### Distance to the site's neighbours and change in volume per atom: point defects in crystals that contain silicon

This table holds calculated distance to the site's neighbours and change in volume per atom for 18 point defects in crystals that contain silicon. The method is PBEsol, and the program is the unnamed code.

```
crystal,crystal structure,defect,mean distance to neighbours (Å),change in volume (%)
Si11Ge3,Cm,"P-doped, cell of 28 atoms",2.338,-0.9
ZnAg2SiS4,Pc,"Cd-doped, cell of 32 atoms",2.498,1.6
SiGe2Sn,P-4m2,25% B,2.170,-5.1
TaSiC2,R3m,"Ga-doped, cell of 64 atoms",2.064,0.6
SiSn6O8,F-43m,"Fe-doped, cell of 60 atoms",1.874,0.0
CoPtSi2,Pmn2_1,"Ag-doped, cell of 32 atoms",2.595,0.4
AlCo2Si2,P-3m1,"As-doped, cell of 45 atoms",2.585,0.6
ZnAg2SiO4,Pc,"Hg-doped, cell of 32 atoms",2.240,2.0
ZrSiO4,I4_1/amd,12.5% Sc,2.220,0.0
Si3Ge2C,Cm,16.7% B,2.070,0.7
WSiGe,I4mm,11.1% Al,2.665,0.0
CoSi,P2_13,"Nb-doped, cell of 32 atoms",2.620,3.8
TaSi4C5,R3m,"As-doped, cell of 40 atoms",2.224,3.4
SiC,R3m,3.12% Se,2.308,2.2
SiGe,zinc blende,3.7% In,2.546,1.1
Mg2SiO4,P-3m1,"F-doped, cell of 42 atoms",1.935,1.8
Cd2Si2As3P,C2,"Au-doped, cell of 32 atoms",2.510,-0.8
Ca2SiO4,I4/mmm,"Ga-doped, cell of 35 atoms",1.930,3.1
```

The change in volume per atom ranges from −5.1 % for SiGe2Sn with 25% B up to 3.8 % for Nb-doped CoSi. Knowing the change in volume per atom of a crystal in this table tells us little about its distance to the site's neighbours. The 5 crystals that contain germanium have a mean change in volume per atom of −0.8 %. The others average 1.4 %.